Computed values of electron affinity, ionisation energy and band gap for films with (11-20) faces

The following table gives calculated values for the electron affinity, ionisation energy and band gap of 9 films with (11-20) faces. All values come from r2SCAN+D4 calculations performed in the unnamed plane-wave code. The crystal structures used in these calculations had previously been relaxed with PBEsol.

<table>
<tr><th>crystal</th><th>crystal structure</th><th>film</th><th>electron affinity (eV)</th><th>ionisation energy (eV)</th><th>band gap (eV)</th></tr>
<tr><td>Al2O3(11-20)</td><td>R-3</td><td>4.8 Å</td><td>3.105</td><td>7.3</td><td>4.2</td></tr>
<tr><td>GaInSb2(11-20)</td><td>R3m</td><td>6.7 Å</td><td>4.552</td><td>4.8</td><td>0.2</td></tr>
<tr><td>Zn2Hg3Te4Se(11-20)</td><td>R3m</td><td>6.6 Å</td><td>3.860</td><td>5.3</td><td>1.4</td></tr>
<tr><td>ZnHgSeS(11-20)</td><td>P3m1</td><td>6.1 Å</td><td>4.053</td><td>6.0</td><td>2.0</td></tr>
<tr><td>In2AsP(11-20)</td><td>R3m</td><td>4.2 Å</td><td>3.522</td><td>5.4</td><td>1.9</td></tr>
<tr><td>GaIn3N4(11-20)</td><td>R3m</td><td>8.6 Å</td><td>4.661</td><td>5.3</td><td>0.7</td></tr>
<tr><td>Al2GaAs3(11-20)</td><td>P3m1</td><td>8.0 Å</td><td>4.142</td><td>5.5</td><td>1.4</td></tr>
<tr><td>Na3I2Br(11-20)</td><td>P-6m2</td><td>8.6 Å</td><td>2.118</td><td>6.5</td><td>4.4</td></tr>
<tr><td>InF3(11-20)</td><td>R-3c</td><td>13.5 Å</td><td>6.415</td><td>10.0</td><td>3.6</td></tr>
</table>

The extremes of the band gap in this set are Na3I2Br(11-20), at 4.4 eV, and GaInSb2(11-20), at 0.2 eV, the former being the largest and the latter the smallest. As a rule, those crystals whose band gap is larger also have an ionisation energy that is higher. Not every pair follows the trend. Na3I2Br(11-20), whose band gap is larger than that of InF3(11-20) (4.4 eV versus 3.6 eV), has an ionisation energy of 6.5 eV, which is lower than the 10.0 eV found for InF3(11-20).